### Work function and density of states near the Fermi level of films with (001) faces, calculated values

This entry collects the work function and density of states near the Fermi level of 9 films with (001) faces. The values are results of LDA calculations performed with CP2K. Before these calculations, the structures were relaxed with a different method, r2SCAN.

```
crystal,crystal structure,film,work function (eV),DOS within 0.2 eV of the Fermi level (states/eV per atom)
Y(001),fcc,14.9 Å,2.92,2.01
MgZn2(001),C2/c,9.6 Å,3.92,0.27
TiSiGe(001),P2/c,8.4 Å,4.43,0.69
CaAg(001),Cmcm,18.3 Å,3.29,0.56
Ti4VN5(001),Immm,7.4 Å,3.40,0.72
ZrC(001),rock salt,11.7 Å,4.54,0.18
ScAs(001),rock salt,13.5 Å,4.56,0.13
YSe(001),rock salt,5.7 Å,3.33,0.42
Ni2SiGe(001),P2_1/m,17.0 Å,4.42,0.35
```

The work function generally decreases as the density of states near the Fermi level increases. Where the density of states near the Fermi level is higher, the work function is for the most part smaller. The tendency does not hold for TiSiGe(001) and MgZn2(001). With a density of states near the Fermi level of 0.69 states/eV per atom, TiSiGe(001) lies above MgZn2(001) at 0.27 states/eV per atom, yet the work function of TiSiGe(001) is larger, with 4.43 eV against 3.92 eV. Of the crystals in the table, ScAs(001) has the largest work function, at 4.56 eV, and Y(001) the smallest, at 2.92 eV.